### Calculated Fermi velocity and density of states near the Fermi level for crystals of space group P4mm

The Fermi velocity and density of states near the Fermi level of 9 crystals of space group P4mm were calculated with SCAN in VASP and are gathered in the table that follows. The geometries are taken from an earlier relaxation carried out with PBE. The column of mean atomic masses is derived from the formulas and is independent of the calculations.

```
crystal   mean Fermi velocity (×10⁵ m/s)  mean atomic mass (u)  DOS within 0.2 eV of the Fermi level (states/eV per atom)
AlAgPtIr                             5.0                130.54                                                        0.6
ZrInAuPd                             6.6                127.36                                                        0.3
ZrInNiAu                             6.5                115.43                                                        0.4
CoNiPdPt                             3.7                104.78                                                        1.0
AlCoAgPt                             3.9                 97.22                                                        0.5
CoNiCuPt                             3.4                 94.06                                                        0.9
MnCoNiPt                             3.8                 91.91                                                        0.6
ZnCoNiSn                             5.2                 75.43                                                        0.5
InCuO2                               5.1                 52.59                                                        0.4
```

Crystals with a higher density of states near the Fermi level tend to have a lower Fermi velocity, though the trend is not strict. Not every pair follows it, however. For AlAgPtIr the density of states near the Fermi level is 0.6 states/eV per atom and for AlCoAgPt it is 0.5 states/eV per atom, so AlAgPtIr has the higher density of states near the Fermi level, but its Fermi velocity of 5.0 ×10⁵ m/s is higher than the 3.9 ×10⁵ m/s found for AlCoAgPt. The density of states near the Fermi level ranges from 0.3 states/eV per atom for ZrInAuPd to 1.0 states/eV per atom for CoNiPdPt. A mean density of states near the Fermi level of 0.7 states/eV per atom is found for the 5 crystals that contain platinum, compared with 0.4 states/eV per atom for all other entries.